Below you find the density of states near the Fermi level and work function for 9 films with (110) faces that contain silicon. The numbers are calculated values. We used PBEsol in VASP. The crystal structures were relaxed beforehand with a different method, PBE.

| crystal | crystal structure | film | DOS within 0.2 eV of the Fermi level (states/eV per atom) | work function (eV) |
|---|---|---|---|---|
| PdPtSi(110) | half-Heusler | 4.1 Å | 0.428 | 5.224 |
| CoNiSi4(110) | I4_1/amd | 7.6 Å | 0.396 | 5.037 |
| Ni2Si(110) | antifluorite | 9.4 Å | 0.528 | 4.978 |
| NiSiGe(110) | half-Heusler | 5.9 Å | 0.557 | 4.902 |
| CoNiSiGe(110) | Pmm2 | 9.0 Å | 0.641 | 4.846 |
| CoMoSi(110) | half-Heusler | 3.9 Å | 1.131 | 4.667 |
| CdCo2Si(110) | P4/mmm | 7.9 Å | 1.204 | 4.614 |
| TiSi(110) | rock salt | 5.4 Å | 0.836 | 4.516 |
| MoSiGe(110) | I4mm | 9.3 Å | 0.585 | 4.338 |

PdPtSi(110) has the largest work function in the table, at 5.224 eV. MoSiGe(110) has the smallest work function, at 4.338 eV. The work function and the density of states near the Fermi level mostly move in opposite directions here. Where the work function is larger, the density of states near the Fermi level is usually lower. CoMoSi(110) and MoSiGe(110) break the pattern. CoMoSi(110) has the larger work function, at 4.667 eV against 4.338 eV. Its density of states near the Fermi level, 1.131 states/eV per atom, is higher than the 0.585 states/eV per atom of MoSiGe(110). The 4 crystals that contain nickel have a mean work function of 4.941 eV. For the others the mean is 4.672 eV.